**Calculated net spin moment per atom and formation energy of crystals that contain iron**

This table lists the net spin moment per atom and formation energy of 12 crystals that contain iron, which I calculated with PBE in GPAW. The mean atomic mass is not a result of the calculations. It follows directly from each formula.

| crystal | structure | net moment per atom (μB) | mean atomic mass (u) | formation energy (eV/atom) |
|---|---|---|---|---|
| MnFe6Pt | Cmmm | 2.1 | 73.14 | 0.01 |
| FeNiPdPt | Pmmm | 1.2 | 104.01 | -0.14 |
| Fe2Ni3 | P-3m1 | 1.4 | 57.55 | 0.02 |
| YFeCu | Imma | 0.4 | 69.43 | -0.05 |
| FeRu | Cmmm | 1.7 | 78.46 | 0.26 |
| ZnAl2FeNi2 | Pm | 0.1 | 48.76 | -0.40 |
| Mn3Fe3Pt2 | P-4m2 | 2.3 | 90.31 | 0.02 |
| MnFeAs | P4/nmm | 0.0 | 61.90 | -0.15 |
| LaMnFe | Imma | 1.4 | 83.23 | 0.17 |
| NbFeS4 | Cmmm | 0.0 | 46.17 | -0.57 |
| LaFeTe3 | cubic perovskite | 0.5 | 115.51 | -0.44 |
| Fe3Pt3Sb2As | P-6 | 0.9 | 119.02 | 0.10 |

On the whole, a larger net spin moment per atom goes with a higher formation energy in this table. This does not hold for MnFe6Pt and Fe3Pt3Sb2As: MnFe6Pt has the larger net spin moment per atom of the two, 2.1 μB against 0.9 μB, and still the lower formation energy, 0.01 eV/atom against 0.10 eV/atom. The 4 crystals that contain platinum have a mean net spin moment per atom of 1.6 μB, the others one of 0.7 μB.

Not every crystal here is known to be makeable. The calculations do not settle this, and some of the structures exist only on paper.